# Reading a table of sheets that contain boron: layer spacing, energy above the bulk, mean nearest-neighbour distance and band gap

The table below lists the layer spacing, energy above the bulk, mean nearest-neighbour distance and band gap of 7 sheets that contain boron, all calculated with rev-vdW-DF2 in VASP.

| crystal | form | layer spacing (Å) | energy above the bulk (J/m²) | mean nearest-neighbour distance (Å) | band gap (eV) |
|---|---|---|---|---|---|
| B2TeC | 4 layers | 6.11 | 0.6 | 1.7936 | 0.0 |
| AlBCO | 5 layers | 5.64 | 0.5 | 1.7117 | 0.0 |
| B2AsN | 2 layers | 4.48 | 0.3 | 1.5966 | 1.4 |
| B3P2N | 2 layers | 3.45 | 0.4 | 1.5949 | 0.4 |
| InB2N3 | 2 layers | 3.16 | 0.4 | 1.5678 | 2.5 |
| AlB5N6 | 2 layers | 6.44 | 0.6 | 1.4886 | 2.7 |
| B2O3 | 2 layers | 3.08 | 0.3 | 1.3739 | 4.9 |

Crystals with a larger mean nearest-neighbour distance tend, on the whole, to have a smaller band gap. This does not hold for every pair. Although the mean nearest-neighbour distance of B2AsN (1.5966 Å) is larger than that of B3P2N (1.5949 Å), the band gap of B2AsN is larger: 1.4 eV against 0.4 eV.